Calculations were carried out with the unnamed plane-wave code at the r2SCAN level for 6 crystals that contain oxygen. The effective hole mass and band gap obtained are listed below. All structures had been relaxed previously, using PBE. The column for the mean atomic mass is given by the formula and does not depend on the calculations.

```
crystal             hole mass (mₑ)  mean atomic mass (u)  band gap (eV)
Li7TaO6 (R3)                  1.21                 23.25            4.9
Li6WSiO8 (P-42m)              4.26                 23.85            0.3
Lu2TaNbO8 (P2)                2.13                 62.65            4.1
Ti2SnPbO6 (P4/mmm)            0.44                 51.76            1.5
Si3SnO8 (Pmm2)                1.43                 27.58            3.9
HfTiPb2O6 (P4mm)              0.57                 73.68            2.9
```

No systematic dependence of the band gap on the mean atomic mass can be discerned from these data. Among the crystals listed, the band gap is largest for Li7TaO6, at 4.9 eV, and smallest for Li6WSiO8, at 0.3 eV.